The table below lists the calculated maximum atomic spin moments of 16 crystals that contain cobalt, obtained with LDA in Quantum ESPRESSO. All geometries come from an earlier relaxation with PBEsol. Mean atomic masses need no calculation of this kind, since they follow from the formula.

| crystal | mean atomic mass (u) | max. spin moment of an atom (μB) |
|---|---|---|
| Fe4Co4N (I4/mmm) | 52.57 | 2.2 |
| VCo2Sn (Heusler) | 71.88 | 0.9 |
| TiTaCo2 (P4/mmm) | 86.67 | 0.4 |
| Co2NiCu2 (R3m) | 60.73 | 1.6 |
| InCo2Ni (I4/mmm) | 72.84 | 1.3 |
| CoIr (P4/mmm) | 125.58 | 0.9 |
| CoNi2Pd (P3m1) | 70.68 | 1.9 |
| MnFeCoNi (Pmmm) | 57.10 | 1.6 |
| Fe3Co4Ni5 (P4/mmm) | 58.06 | 2.8 |
| ZnCoSe2 (Cm) | 70.56 | 1.6 |
| CoHgO2 (R3m) | 72.88 | 0.3 |
| Co2Ru (C2/m) | 72.98 | 1.4 |
| CoOs (CsCl type) | 124.58 | 1.1 |
| Co3Pd2 (P-3m1) | 77.93 | 0.0 |
| BaCo2As2 (I4/mmm) | 81.01 | 0.3 |
| Co2NiCu (R3m) | 60.03 | 1.6 |

Next, set maximum atomic spin moment against mean atomic mass. On the whole, the crystals with a larger maximum atomic spin moment are those with a lower mean atomic mass. CoOs runs against this trend. Its maximum atomic spin moment is larger than that of CoHgO2 (1.1 μB against 0.3 μB), yet its mean atomic mass is higher (124.58 u against 72.88 u).

Turning to CoIr and Co3Pd2, we meet another exception. The maximum atomic spin moment is larger for CoIr (0.9 μB) than for Co3Pd2 (0.0 μB), yet the mean atomic mass of CoIr is higher, at 125.58 u compared with 77.93 u for Co3Pd2. If only the 3 crystals that contain iron are taken, the mean maximum atomic spin moment is 2.2 μB. Without them it is 1.0 μB.